Results on volume per atom and maximum atomic spin moment for crystals of space group I4/mmm

So far, 8 crystals of space group I4/mmm have been calculated with PBEsol in GPAW 26.7.0, and their volume per atom and maximum atomic spin moment are listed in the table.

| crystal | volume per atom (Å³) | max. spin moment of an atom (μB) |
|---|---|---|
| Mn2Fe2Co10NiPd | 10.80 | 2.699 |
| Mn2FeCo5 | 11.14 | 2.778 |
| Fe2CoPt | 12.25 | 2.647 |
| Rb2MnF4 | 17.56 | 4.381 |
| CeAg2Si2 | 18.41 | 0.525 |
| CeAu2Si2 | 18.58 | 0.524 |
| Rb3RuF6 | 19.84 | 0.824 |
| Cs2CrCl4 | 29.72 | 3.414 |

At 29.72 Å³, the volume per atom of Cs2CrCl4 is the largest in the set, while Mn2Fe2Co10NiPd comes lowest with 10.80 Å³. No clear connection between maximum atomic spin moment and volume per atom appears in these results. Of the crystals listed, 3 contain iron. Their mean volume per atom is 11.40 Å³, while the remaining ones average 20.82 Å³.